Calculated with RPBE in SIESTA 5.4.2, the density of states near the Fermi level and work function of 8 films with (11-20) faces are set out below. The structures used had previously been relaxed with PBEsol.

```json
[
  {"crystal": "NaMoO2(11-20)", "crystal structure": "R-3m", "film": "8.5 Å", "DOS within 0.2 eV of the Fermi level (states/eV per atom)": 0.351, "work function (eV)": 1.9},
  {"crystal": "ScTaC2(11-20)", "crystal structure": "R-3m", "film": "4.8 Å", "DOS within 0.2 eV of the Fermi level (states/eV per atom)": 0.476, "work function (eV)": 3.4},
  {"crystal": "Mo2N(11-20)", "crystal structure": "R-3m", "film": "4.3 Å", "DOS within 0.2 eV of the Fermi level (states/eV per atom)": 0.804, "work function (eV)": 3.5},
  {"crystal": "FeNi(11-20)", "crystal structure": "WC type", "film": "7.4 Å", "DOS within 0.2 eV of the Fermi level (states/eV per atom)": 1.038, "work function (eV)": 3.7},
  {"crystal": "Al3Ag(11-20)", "crystal structure": "–", "film": "10 Å, Ag at the surface", "DOS within 0.2 eV of the Fermi level (states/eV per atom)": 0.432, "work function (eV)": 3.8},
  {"crystal": "NiCu(11-20)", "crystal structure": "R-3m", "film": "4.9 Å", "DOS within 0.2 eV of the Fermi level (states/eV per atom)": 1.186, "work function (eV)": 3.9},
  {"crystal": "Al3Cu4(11-20)", "crystal structure": "R-3m", "film": "5.4 Å", "DOS within 0.2 eV of the Fermi level (states/eV per atom)": 0.412, "work function (eV)": 3.9},
  {"crystal": "Cd2NF(11-20)", "crystal structure": "R-3m", "film": "3.5 Å", "DOS within 0.2 eV of the Fermi level (states/eV per atom)": 0.344, "work function (eV)": 3.9}
]
```

No clear pattern links the work function to the density of states near the Fermi level in these data. The density of states near the Fermi level ranges from 0.344 states/eV per atom for Cd2NF(11-20) to 1.186 states/eV per atom for NiCu(11-20).